Films with (110) faces compared by minimum direct gap and ionisation energy

Below you'll find minimum direct gap and ionisation energy for 10 films with (110) faces. These are calculated values (LDA, run in GPAW). The structures themselves come from an earlier relaxation with HSE06, not with the method used here.

```
crystal        crystal structure    film  minimum direct gap (eV)  ionisation energy (eV)
Cs4TlCl5(110)                 I4   7.6 Å                     3.82                   5.282
CdSn4Se5(110)               I4/m  13.2 Å                     0.69                   4.514
In2GeTe(110)               I-42d   6.8 Å                     0.46                   4.780
Pb3TeSe2(110)               P2/m   3.8 Å                     0.23                   4.262
AlWO4(110)                  C2/m  14.5 Å                     0.72                   5.696
Ga2GeTe(110)               I-42d   8.4 Å                     0.91                   4.833
SiN2(110)                   Pa-3   6.3 Å                     0.81                   5.889
Cu2SiS3(110)              Cmc2_1  16.3 Å                     1.59                   5.460
Ba3ZnN2O(110)             P4/mmm  14.4 Å                     0.23                   2.704
Sr2SnO4(110)                Cmce  13.0 Å                     2.44                   5.571
```

Broadly, the crystals with a higher ionisation energy are the ones with a larger minimum direct gap, though there are exceptions. It doesn't hold for SiN2(110) and Cs4TlCl5(110). With 5.889 eV against 5.282 eV, SiN2(110) has the higher ionisation energy of the two, yet its minimum direct gap (0.81 eV) is smaller than that of Cs4TlCl5(110) (3.82 eV).

A further case is AlWO4(110) versus Ga2GeTe(110): with 5.696 eV against 4.833 eV, AlWO4(110) has a higher ionisation energy, but with 0.72 eV against 0.91 eV, its minimum direct gap is smaller. The ionisation energy ranges from 2.704 eV for Ba3ZnN2O(110) up to 5.889 eV for SiN2(110).